Listed below are 10 crystals that contain bromine with their minimum direct gap and shear modulus, as calculated with PBE+D3(BJ) in VASP 6.6.1.

```
crystal              minimum direct gap (eV)  shear modulus (GPa)
BeBr2 (Ibam)                            5.50                  6.8
BeBrCl (Ima2)                           5.83                  7.1
Mg4I5Br3 (Cm)                           3.64                 10.2
ZnCdBr4 (C2/m)                          3.02                 10.4
MgBr2 (R-3m)                            4.40                 11.3
Mg2Br3Cl (P2/m)                         4.61                 11.7
Mg2BrCl3 (P3m1)                         4.61                 12.6
SrHgPBr (Pmm2)                          0.92                 12.8
ZrHf2TiBr4N4 (Fmm2)                     1.39                 30.2
Ti2BrN2Cl (Pmm2)                        0.58                 34.8
```

The crystals with the higher shear modulus generally had the smaller minimum direct gap. Compared with ZnCdBr4, Mg2BrCl3 had a higher shear modulus, 12.6 GPa against 10.4 GPa, but a larger minimum direct gap, 4.61 eV against 3.02 eV, contrary to the tendency. For Mg2BrCl3 the shear modulus came to 12.6 GPa and for SrHgPBr to 12.8 GPa, almost the same, yet the minimum direct gap was 4.61 eV for Mg2BrCl3 and 0.92 eV for SrHgPBr.